Listed: 18 point defects in crystals that contain tellurium, with their defect formation energy and gap between filled and empty levels from r2SCAN+rVV10 calculations in VASP 6.6.1.

<table>
<tr><th>crystal</th><th>crystal structure</th><th>defect</th><th>defect formation energy (eV)</th><th>gap between filled and empty levels (eV)</th></tr>
<tr><td>MoTe2</td><td>R3m</td><td>Te vacancy (site 1 of 2), cell of 35 atoms</td><td>2.3</td><td>0.6</td></tr>
<tr><td>WMo2Te4Se2</td><td>P-6m2</td><td>Mo-on-W antisite, cell of 36 atoms</td><td>−0.5</td><td>0.6</td></tr>
<tr><td>WMoTe2Se2</td><td>P3m1</td><td>Mo-on-W antisite (site 1 of 2), cell of 36 atoms</td><td>−0.6</td><td>0.6</td></tr>
<tr><td>W2Mo2Te5Se3</td><td>P3m1</td><td>Se vacancy (site 3 of 3), cell of 35 atoms</td><td>3.7</td><td>0.4</td></tr>
<tr><td>MoTeSe</td><td>Cm</td><td>Te vacancy (site 1 of 4), cell of 23 atoms</td><td>2.4</td><td>0.3</td></tr>
<tr><td>WMo3Te7S</td><td>Cm</td><td>Te vacancy (site 1 of 7), cell of 23 atoms</td><td>2.8</td><td>0.3</td></tr>
<tr><td>WMo3Te5S3</td><td>Cm</td><td>Mo vacancy (site 3 of 3), cell of 23 atoms</td><td>4.8</td><td>0.2</td></tr>
<tr><td>GeSnTeSe</td><td>Pm</td><td>Se-on-Ge antisite (next to 1 Se and 2 Te), cell of 32 atoms</td><td>1.1</td><td>0.2</td></tr>
<tr><td>WMo3Te8</td><td>Imm2</td><td>Te vacancy (site 3 of 4), cell of 23 atoms</td><td>3.1</td><td>0.2</td></tr>
<tr><td>W2Mo2TeSe7</td><td>Cm</td><td>Mo-on-Se antisite (site 1 of 7), cell of 24 atoms</td><td>5.1</td><td>0.2</td></tr>
<tr><td>GeSb2Te4</td><td>R3m</td><td>Te vacancy (next to 3 Sb), cell of 27 atoms</td><td>1.6</td><td>0.1</td></tr>
<tr><td>Zr4Te3Se3S2</td><td>P3m1</td><td>Zr vacancy (site 1 of 4), cell of 47 atoms</td><td>4.7</td><td>0.1</td></tr>
<tr><td>Pb2Bi2Te5</td><td>P-3m1</td><td>Pb interstitial, cell of 37 atoms</td><td>0.2</td><td>0.0</td></tr>
<tr><td>GeBi4Te7</td><td>P-3m1</td><td>Ge-on-Bi antisite (site 1 of 2), cell of 36 atoms</td><td>1.0</td><td>0.0</td></tr>
<tr><td>Ge2Bi2Te5</td><td>P-3m1</td><td>Ge interstitial, cell of 37 atoms</td><td>2.1</td><td>0.0</td></tr>
<tr><td>GeSb4Te7</td><td>P-3m1</td><td>Sb vacancy (site 2 of 2), cell of 35 atoms</td><td>1.4</td><td>0.0</td></tr>
<tr><td>GeBiSbTe4</td><td>R3m</td><td>Ge interstitial, cell of 29 atoms</td><td>2.0</td><td>0.0</td></tr>
<tr><td>Ge2BiSbTe5</td><td>R3m</td><td>Ge vacancy (site 2 of 2), cell of 35 atoms</td><td>0.4</td><td>0.0</td></tr>
</table>

Range of the defect formation energy: from −0.6 eV for the Mo-on-W antisite in WMoTe2Se2 to 5.1 eV for the Mo-on-Se antisite in W2Mo2TeSe7. In this table, gap between filled and empty levels and defect formation energy show no clear relation. For the 3 crystals that contain sulfur, the defect formation energy averages 4.1 eV. For the remaining crystals it averages 1.7 eV.

The defects are neutral, and their energies are for atoms exchanged with the pure elements.